Below you will find 11 films with (0001) faces. Their band gap and electron affinity were computed with r2SCAN in VASP 6.6.1.

```
crystal        crystal structure                              film  band gap (eV)  electron affinity (eV)
Ge(0001)                P6_3/mmc                  20.0 Å, H-capped            0.4                    3.93
SiSn(0001)                 P-6m2                  13.9 Å, H-capped            0.5                    3.96
Si2Ge2F(0001)                  –  13 Å, H-capped, F at the surface            0.8                    6.71
Na3Sb(0001)             P6_3/mmc                            19.1 Å            1.0                    1.86
SiGe(0001)                 P-6m2                   6.5 Å, H-capped            1.3                    3.44
C(0001)                 P6_3/mmc                  12.4 Å, H-capped            3.0                    0.42
TiZnO3(0001)                 R-3                             4.6 Å            3.3                    2.89
MgTiO3(0001)                 R-3                             9.2 Å            4.1                    1.91
La2O3(0001)                P-3m1                             6.0 Å            4.4                    1.39
MgSiO3(0001)                 R-3                            18.3 Å            4.6                    0.61
BeF2(0001)                P3_121                             5.2 Å            8.2                    1.85
```

On the whole, a larger band gap goes with a smaller electron affinity in this table. Expect some exceptions. An example that breaks the pattern: BeF2(0001) (band gap 8.2 eV, electron affinity 1.85 eV) and C(0001) (band gap 3.0 eV, electron affinity 0.42 eV). Although the band gap of BeF2(0001) is larger, its electron affinity is larger. The mean band gap is 0.8 eV for the 3 crystals that contain germanium and 3.6 eV for all others.